# Crystals of space group P3m1 compared by density, formation energy and lattice parameter a

For 10 crystals of space group P3m1 we computed the density, formation energy and lattice parameter a at the PBE+D3(BJ) level in GPAW. The results are given in the following table. We list the mean atomic mass for reference. It is taken from the formula rather than computed.

```
crystal	density (g/cm³)	formation energy (eV/atom)	mean atomic mass (u)	a (Å)
TaW2MoS8	7.05	-1.021	75	3.1899
Nb2Mo2TeSe6S	6.81	-0.737	84	3.3487
TiSnSe4	5.70	-0.700	80	3.6731
ZrReTeS3	6.70	-0.694	84	3.3926
VSnSe2S2	5.15	-0.554	65	3.5555
LiInTe2	4.96	-0.515	94	4.4889
ZrSn2Te3Se3	6.38	-0.509	105	3.8953
CdHgAsCl	5.87	-0.266	106	4.4711
In2AsP	5.18	-0.184	84	4.2270
In2SbP	5.32	-0.067	96	4.3663
```

Crystals with a larger lattice parameter a tend to have a higher formation energy as well, though not in every case. For LiInTe2 against In2AsP it works the other way: the larger lattice parameter a belongs to LiInTe2 (4.4889 Å against 4.2270 Å), but the formation energy of LiInTe2 is lower (-0.515 eV/atom against -0.184 eV/atom). One limit to keep in mind: calculations of this kind do not show whether a crystal can be made, and some of these exist only on paper.